Listed below are 8 crystals of three elements with their maximum zone-centre phonon frequency without LO shift, density and elastic constant C11. All values were computed with PET-OMat-S using UPET 0.3.1.

| crystal | structure | max. phonon at Γ, no LO shift (cm⁻¹) | density (g/cm³) | C11 (GPa) |
|---|---|---|---|---|
| TiCu2Ag | I-4m2 | 243 | 8.10 | 139.4 |
| Ni2CuAg | Heusler | 233 | 9.40 | 144.7 |
| NbNiGe | P6_3mc | 261 | 8.43 | 278.7 |
| ScVC2 | R-3m | 679 | 4.72 | 416.3 |
| Ti3Co4Rh | R-3m | 313 | 7.83 | 283.6 |
| AlMo4Se8 | F-43m | 348 | 6.40 | 123.6 |
| Al2NiRu | P4/mmm | 379 | 6.90 | 265.6 |
| Fe2Co3Pd3 | P-4m2 | 241 | 9.74 | 158.1 |

Crystals with a higher maximum zone-centre phonon frequency without LO shift tend to have a lower density. The trend does not hold for NbNiGe relative to TiCu2Ag: maximum zone-centre phonon frequency without LO shift 261 cm⁻¹ against 243 cm⁻¹, density 8.43 g/cm³ against 8.10 g/cm³. The crystal with the higher maximum zone-centre phonon frequency without LO shift thus has the higher density.